For each of 9 crystals of the Cu3Au type, the formation energy, mean nearest-neighbour distance, Debye temperature and elastic constant C12 were calculated with PBEsol, using SIESTA, and are entered in the table.

```
crystal,formation energy (eV/atom),mean nearest-neighbour distance (Å),elastic Debye temperature (K),C12 (GPa)
LaPb3,-0.464,3.472,144.37,41.95
GaRu3,0.172,2.685,315.02,244.97
NaGe3,0.070,3.013,237.53,44.40
LaGe3,-0.488,3.108,299.06,49.12
NaSn3,-0.164,3.321,160.27,35.20
ScPd3,-0.884,2.786,361.25,143.20
YPd3,-0.880,2.868,325.45,115.81
ScAl3,-0.479,2.879,623.53,43.03
NaPb3,-0.135,3.443,122.58,29.39
```

Range of Debye temperature: from 122.58 K for NaPb3 up to 623.53 K for ScAl3. On the whole, crystals with a higher Debye temperature have a smaller mean nearest-neighbour distance, though not without exception.

Compare ScAl3 with GaRu3: ScAl3 has the higher Debye temperature (623.53 K against 315.02 K) but the larger mean nearest-neighbour distance (2.879 Å against 2.685 Å). The 3 crystals that contain sodium have a mean Debye temperature of 173.46 K, the others one of 344.78 K.